### Films that contain aluminium: density of states near the Fermi level, band gap and mean nearest-neighbour distance

The table lists the density of states near the Fermi level, band gap and mean nearest-neighbour distance of 7 films that contain aluminium, calculated with r2SCAN+D3(BJ)-ATM in the unnamed plane-wave code.

| crystal | crystal structure | film | DOS within 0.2 eV of the Fermi level (states/eV per atom) | band gap (eV) | mean nearest-neighbour distance (Å) |
|---|---|---|---|---|---|
| HfAl(11-20) | WC type | 10.7 Å | 0.543 | 0.000 | 2.846 |
| ThLuAl6(11-20) | P-6m2 | 9.4 Å | 0.486 | 0.000 | 2.792 |
| TiAl2Ag(110) | P4/mmm | 10.2 Å | 0.601 | 0.000 | 2.765 |
| TiAl2(100) | Cmmm | 9.8 Å | 0.575 | 0.000 | 2.728 |
| Al2Cu(010) | Cmcm | 5.8 Å | 0.430 | 0.000 | 2.604 |
| Al3Pt2(10-10) | P-3m1 | 14.6 Å | 0.207 | 0.000 | 2.482 |
| AlB2(10-11) | P6/mmm | 18.3 Å | 0.089 | 0.000 | 1.908 |

Crystals with a higher density of states near the Fermi level mostly also have a larger mean nearest-neighbour distance. The trend is broken by TiAl2Ag(110) and HfAl(11-20). With 0.601 states/eV per atom, TiAl2Ag(110) has a higher density of states near the Fermi level than HfAl(11-20) with 0.543 states/eV per atom, but the mean nearest-neighbour distance of TiAl2Ag(110) (2.765 Å) is smaller than that of HfAl(11-20) (2.846 Å). The mean nearest-neighbour distance is largest for HfAl(11-20) (2.846 Å) and smallest for AlB2(10-11) (1.908 Å).